This record gives calculated density, formation energy and volume per atom for 15 crystals of two elements. The calculations were run in UPET 0.3.1 with PET-MAD-S 1.6. No calculation was needed for the mean atomic mass, which followed from the formula.

| crystal | structure | density (g/cm³) | formation energy (eV/atom) | volume per atom (Å³) | mean atomic mass (u) |
|---|---|---|---|---|---|
| NaSi | rock salt | 1.73 | 0.959 | 24.5 | 26 |
| K4P3 | Cmcm | 1.98 | -0.527 | 29.8 | 36 |
| Mg2Sn | antifluorite | 3.61 | -0.272 | 25.6 | 56 |
| MgZn | C2/m | 4.22 | -0.078 | 17.6 | 45 |
| LaI2 | fluorite | 5.49 | -1.680 | 39.6 | 131 |
| SrPd | Cmcm | 5.92 | -0.624 | 27.2 | 97 |
| BiSb | zinc blende | 6.10 | 0.354 | 45.0 | 165 |
| BiSb | wurtzite | 6.72 | 0.164 | 40.9 | 165 |
| GeSn | P2 | 6.80 | 0.286 | 23.4 | 96 |
| ScCd4 | I4/m | 7.73 | -0.146 | 21.3 | 99 |
| Pd4Se | P-42_1c | 10.53 | -0.172 | 15.9 | 101 |
| Hf3Ti | Imm2 | 11.34 | 0.033 | 21.4 | 146 |
| OsB2 | Pmmn | 12.74 | -0.256 | 9.2 | 71 |
| PtRu2 | C2/c | 15.66 | 0.011 | 14.0 | 132 |
| IrW | Pmma | 20.91 | -0.302 | 14.9 | 188 |

In most cases, the crystals with the larger volume per atom showed the lower density. Against the tendency, BiSb (zinc blende) shows a larger volume per atom than NaSi (45.0 Å³ vs. 24.5 Å³), while its density is higher (6.10 g/cm³ vs. 1.73 g/cm³).

The density ranking was explained by atomic mass. BiSb (zinc blende) took up more volume per atom than NaSi but had heavier atoms on average (165 u against 26 u), and density is mean atomic mass over volume per atom. Comparing BiSb (wurtzite) with Mg2Sn gave one more exception. For BiSb (wurtzite), the volume per atom was larger (40.9 Å³ as opposed to 25.6 Å³), whereas the density was higher (6.72 g/cm³ as opposed to 3.61 g/cm³). The higher density of BiSb (wurtzite) compared with Mg2Sn came from its mean atomic mass of 165 u, against 56 u. Density equals mean atomic mass divided by volume per atom, so the heavier atoms outweighed the larger volume per atom of BiSb (wurtzite).